**Calculated mean nearest-neighbour distance and minimum direct gap of crystals that contain tellurium**

Listed here are 10 crystals that contain tellurium together with their mean nearest-neighbour distance and minimum direct gap, which were computed with AM05 using SIESTA 5.4.2. Unlike the other columns, the mean atomic mass is derived from the formula rather than calculated.

```
crystal   structure  mean nearest-neighbour distance (Å)  minimum direct gap (eV)  mean atomic mass (u)
Si2TeS3          C2                                2.226                     2.10                  46.7
NbCu3Te4      P-43m                                2.611                     1.43                  99.2
YAgTeS         Pmm2                                2.661                     0.60                  89.1
ZnCdTe2      P6_3mc                                2.704                     0.85                 108.2
ZnIn2Te4        I-4                                2.707                     0.94                 115.1
Ga2PbTe4       Cccm                                2.758                     0.78                 122.4
In2CdTe4        I-4                                2.823                     0.86                 121.8
MgTe      NiAs type                                2.979                     1.87                  76.0
SnPb3Te4     P4/mmm                                3.209                     0.37                 156.3
PbTe      rock salt                                3.247                     0.81                 167.4
```

There is a general tendency for the mean atomic mass to be lower in crystals whose minimum direct gap is larger. In2CdTe4 and YAgTeS go against this: In2CdTe4 has the larger minimum direct gap of the two (0.86 eV against 0.60 eV), yet its mean atomic mass is higher (121.8 u against 89.1 u). Averaged over the 3 entries that contain lead, the minimum direct gap is 0.65 eV, compared with 1.24 eV for the rest. At one end of the range stands Si2TeS3, whose minimum direct gap of 2.10 eV is the largest in the table, and at the other end SnPb3Te4, with 0.37 eV.